### Calculated density and mean nearest-neighbour distance of crystals that contain nickel

The table lists the density and mean nearest-neighbour distance of 7 crystals that contain nickel, which I calculated with LDA in the unnamed code. The mean atomic mass is taken from the formula and is not an output of the calculations.

\begin{tabular}{lrrr}
\hline
crystal & mean atomic mass (u) & density (g/cm³) & mean nearest-neighbour distance (Å) \\
\hline
Ni2CuAu5 (P2/m) & 146 & 16.77 & 2.63 \\
InNiCuPd (Pmmm) & 86 & 10.61 & 2.62 \\
NiCu2Hg (P4/mmm) & 97 & 12.68 & 2.60 \\
SrNiWAs2 (I-4m2) & 96 & 8.40 & 2.58 \\
La2AlGaNi8 (P-6m2) & 70 & 8.36 & 2.47 \\
NiPt2RuSi2 (R-3m) & 101 & 11.73 & 2.38 \\
Co3Ni4Si4 (P3m1) & 48 & 7.37 & 2.26 \\
\hline
\end{tabular}

The highest density I found is that of Ni2CuAu5 (16.77 g/cm³). The lowest density is that of Co3Ni4Si4 (7.37 g/cm³). Crystals with a higher mean atomic mass mostly have a higher density as well. One exception is SrNiWAs2: its mean atomic mass is higher than that of InNiCuPd (96 u against 86 u), yet its density is lower (8.40 g/cm³ against 10.61 g/cm³). More room per atom explains why SrNiWAs2 is less dense than InNiCuPd. Its volume per atom of 19.0 Å³, against 13.4 Å³, more than makes up for its heavier atoms. With a mean atomic mass of 97 u for NiCu2Hg and 96 u for SrNiWAs2, the two are close, yet the density differs clearly: 12.68 g/cm³ against 8.40 g/cm³.